Below are 7 crystals that contain carbon with their transverse speed of sound and elastic constant C44. The values come from PET-OMat-S calculations run in UPET. No calculation lies behind the mean atomic mass. It follows directly from the formula.

```
crystal     structure  transverse speed of sound (km/s)  C44 (GPa)  mean atomic mass (u)
VGaC2             R3m                              3.18         38                 36.17
ZrTiC2          P-3m1                              5.30        165                 40.78
HfSi3Ge2C2       P3m1                              2.96         45                 54.00
HfCrCN            R3m                              3.74        135                 64.13
Hf2NbMoC4         R3m                              4.07        200                 74.23
TaW2C3          P-6m2                              3.85        205                 97.44
Hf2C        CdI2 type                              1.99         15                123.00
```

As a rule here, the transverse speed of sound is higher in crystals whose elastic constant C44 is higher. Compare TaW2C3 with ZrTiC2. With 205 GPa against 165 GPa, TaW2C3 has the higher elastic constant C44. Its transverse speed of sound, however, is lower, at 3.85 km/s against 5.30 km/s.

Such calculations leave open whether every one of these crystals can be made. Some of them exist only on paper.